### Table of mean nearest-neighbour distance, minimum optical phonon frequency and Young's modulus for crystals of space group P2/m

Included here are 17 crystals of space group P2/m, each with its mean nearest-neighbour distance, minimum optical phonon frequency and Young's modulus. The calculations were carried out in UPET 0.3.1 at the PET-OMat-S level.

| crystal | mean nearest-neighbour distance (Å) | min. optical phonon at Γ (cm⁻¹) | Young's modulus (GPa) |
|---|---|---|---|
| HfTiCr2N4 | 2.11 | -121.43 | 373.69 |
| HfNb7N8 | 2.19 | -168.70 | 255.81 |
| ZrHf2MoN4 | 2.23 | -98.52 | 309.48 |
| ZrHf2TiN4 | 2.23 | 107.33 | 348.81 |
| CoIr2RuSi8 | 2.38 | 56.48 | 128.37 |
| CoCu | 2.45 | 99.48 | 176.61 |
| Fe3Co8Pd | 2.48 | 75.66 | 186.00 |
| Cr3FeAs4 | 2.49 | -100.15 | 110.61 |
| Mn2FeNi | 2.50 | 107.82 | 211.79 |
| Al3CuAg | 2.55 | 53.88 | 81.42 |
| Cd2Au3Pd2Si3 | 2.59 | 16.14 | 55.78 |
| Co2CuAg3 | 2.60 | 47.76 | 78.93 |
| Cu3PtSn4 | 2.65 | 42.61 | 78.04 |
| FeNiPt2 | 2.66 | 69.39 | 227.57 |
| TiTaRu2 | 2.66 | 53.82 | 128.01 |
| Zr4Si3Ge | 2.73 | -109.04 | 82.95 |
| SrEuMg4Sb4 | 2.98 | 62.78 | 62.16 |

Of the crystals listed, Cd2Au3Pd2Si3 has the lowest Young's modulus (55.78 GPa) and HfTiCr2N4 the highest (373.69 GPa). There is a broad tendency for a higher Young's modulus to go with a smaller mean nearest-neighbour distance. The trend does not hold for FeNiPt2 and Cr3FeAs4. Although FeNiPt2 has the higher Young's modulus of the two (227.57 GPa versus 110.61 GPa), its mean nearest-neighbour distance of 2.66 Å is larger than that of Cr3FeAs4 (2.49 Å). Zr4Si3Ge and Cd2Au3Pd2Si3 also run against the trend. At 82.95 GPa, the Young's modulus of Zr4Si3Ge is higher than that of Cd2Au3Pd2Si3, which is 55.78 GPa. Even so, Zr4Si3Ge has the larger mean nearest-neighbour distance: 2.73 Å, compared with 2.59 Å for Cd2Au3Pd2Si3. In the phonon frequency table, a negative entry stands for an imaginary frequency. Such a frequency means that the structure is unstable in the form given.